**The electron affinity, ionisation energy and minimum direct gap of films that contain niobium**

For 13 films that contain niobium, the following table gives the electron affinity, ionisation energy and minimum direct gap as calculated with PBE in SIESTA. A relaxation with PBEsol provides the crystal structures used here.

```
crystal           crystal structure    film  electron affinity (eV)  ionisation energy (eV)  minimum direct gap (eV)
LiNbO2(11-20)              P6_3/mmc   7.2 Å                     2.3                    2.76                     0.46
Ba2LaNbO6(010)                 C2/m   9.1 Å                     2.5                    4.73                     2.28
LiNbO3(11-20)                   R3c   5.1 Å                     2.7                    6.17                     3.51
LuNbO4(110)                I4_1/amd   5.0 Å                     3.4                    7.21                     3.77
NaNbO3(11-20)                   R3c  11.0 Å                     3.8                    6.26                     2.49
TaNbO5(100)                  Pmn2_1   5.8 Å                     3.8                    5.98                     2.44
YNbO4(100)                     P2_1  15.3 Å                     3.9                    6.58                     2.71
NbBiTe4(100)                 Pmn2_1   7.6 Å                     4.3                    4.67                     0.44
LiNbS2(10-10)              P6_3/mmc   5.8 Å                     4.3                    4.56                     0.36
Li2TaNbO6(010)                 Amm2   9.8 Å                     4.3                    7.37                     3.02
NbVO5(010)                       Cm   7.4 Å                     4.9                    6.73                     1.93
MgTaNbO6(100)               P-42_1m   9.5 Å                     4.9                    7.71                     2.78
Li2NbBiO6(11-20)                R-3   5.2 Å                     5.4                    6.55                     1.20
```

The minimum direct gap is largest for LuNbO4(110), at 3.77 eV, and smallest for LiNbS2(10-10), at 0.36 eV. The table shows a general tendency for the minimum direct gap to increase along with the ionisation energy, although not in every case. An exception is NbVO5(010): its ionisation energy of 6.73 eV is higher than that of LiNbO3(11-20) (6.17 eV), while its minimum direct gap of 1.93 eV is smaller than that of LiNbO3(11-20) (3.51 eV). The same happens for Li2NbBiO6(11-20) and TaNbO5(100). Here Li2NbBiO6(11-20) has the higher ionisation energy of the two, 6.55 eV against 5.98 eV for TaNbO5(100), and yet its minimum direct gap is smaller, at 1.20 eV compared with 2.44 eV. YNbO4(100) and Li2NbBiO6(11-20) have nearly the same ionisation energy, 6.58 eV and 6.55 eV, but their minimum direct gap differs clearly: 2.71 eV against 1.20 eV.